## Results for the formation energy and density of states near the Fermi level of crystals that contain sulfur

Calculations with PBEsol in SIESTA gave the formation energy and density of states near the Fermi level for 8 crystals that contain sulfur, which are tabulated below. The column for mean atomic mass followed from the composition alone and did not depend on the calculations.

```
crystal  structure  formation energy (eV/atom)  DOS within 0.2 eV of the Fermi level (states/eV per atom)  mean atomic mass (u)
Hg2PbS3      P-3m1                     -0.4163                                                      0.110                117.43
TlNi2S2     I4/mmm                     -0.4079                                                      0.909                 77.18
Sb2S5         C2/m                     -0.0594                                                      0.301                 57.69
MnMoS3      P2_1/m                     -0.8911                                                      0.393                 49.41
KCu4S3      P4/mmm                     -0.4594                                                      0.423                 48.68
ZnCuS2       P-4m2                     -0.3996                                                      0.640                 48.26
Ti3VS6         R-3                     -1.4928                                                      0.564                 38.69
Na4SrCS      P-6m2                      0.0240                                                      0.225                 31.95
```

The highest density of states near the Fermi level in the table was found for TlNi2S2, at 0.909 states/eV per atom, and the lowest for Hg2PbS3, at 0.110 states/eV per atom. No clear relation between the density of states near the Fermi level and the formation energy was found in this table.